**Mean nearest-neighbour distance, maximum atomic spin moment and formation energy of crystals of space group Fm-3m**

The mean nearest-neighbour distance, maximum atomic spin moment and formation energy of 8 crystals of space group Fm-3m were calculated with LAK. The program was VASP. The results are in the table.

| crystal | mean nearest-neighbour distance (Å) | max. spin moment of an atom (μB) | formation energy (eV/atom) |
|---|---|---|---|
| Sr2FeSnO6 | 2.1268 | 3.624 | -2.40 |
| Sr2ZrFeO6 | 2.0974 | 1.818 | -2.90 |
| Ba2WMoO6 | 2.1860 | 2.147 | -2.74 |
| Rb2CrF6 | 2.0956 | 2.075 | -3.05 |
| Sr2YFeO6 | 2.0981 | 2.751 | -2.75 |
| Sr2HfFeO6 | 2.0941 | 1.793 | -2.94 |
| K2CrF6 | 2.0635 | 2.075 | -3.03 |
| Sr2LuFeO6 | 2.0915 | 2.752 | -2.77 |

Crystals with a higher formation energy mostly have a larger mean nearest-neighbour distance as well. Compare Sr2LuFeO6 and Rb2CrF6. The formation energy is higher for Sr2LuFeO6, -2.77 eV/atom against -3.05 eV/atom. Still, the mean nearest-neighbour distance of Sr2LuFeO6 is smaller, 2.0915 Å against 2.0956 Å. Split the table in two. The 5 crystals that contain strontium have a mean formation energy of -2.75 eV/atom. The rest have -2.94 eV/atom. Of all the crystals, Sr2FeSnO6 has the highest formation energy. It is -2.40 eV/atom. At the other end stands Rb2CrF6, with -3.05 eV/atom.